The formation energy and volume per atom shown for these 10 crystals of space group R-3m are calculated values, obtained with r2SCAN+SOC in the unnamed code. Unlike the other columns, the mean atomic mass comes straight from the formula rather than from the calculations.

\begin{tabular}{lrrr}
\hline
crystal & formation energy (eV/atom) & volume per atom (Å³) & mean atomic mass (u) \\
\hline
CuSbTe2 & 0.01 & 25.7 & 110.13 \\
Hf3N2 & -1.61 & 13.8 & 112.70 \\
Ag3Au2 & -0.05 & 17.3 & 143.51 \\
YHfN2 & -1.98 & 12.9 & 73.85 \\
HfZn3Al3 & -0.15 & 17.9 & 65.08 \\
YTaC2 & -0.69 & 13.1 & 73.47 \\
CuSbS2 & -0.14 & 18.9 & 62.36 \\
Sn2SeS3 & -0.48 & 24.6 & 68.76 \\
InCuSn & -0.01 & 21.3 & 99.03 \\
CuSbSe2 & -0.11 & 21.4 & 85.81 \\
\hline
\end{tabular}

Of all the crystals listed, CuSbTe2 has the largest volume per atom (25.7 Å³) and YHfN2 the smallest volume per atom (12.9 Å³). Where the volume per atom is larger, the formation energy is usually higher too.

Sn2SeS3 and Ag3Au2 do not fit the pattern. The volume per atom of Sn2SeS3, 24.6 Å³, is larger than that of Ag3Au2, 17.3 Å³, but its formation energy is lower: −0.48 eV/atom versus −0.05 eV/atom. A close match in volume per atom does not guarantee one in formation energy. YHfN2 (12.9 Å³) and YTaC2 (13.1 Å³) show this, with formation energies of −1.98 eV/atom and −0.69 eV/atom.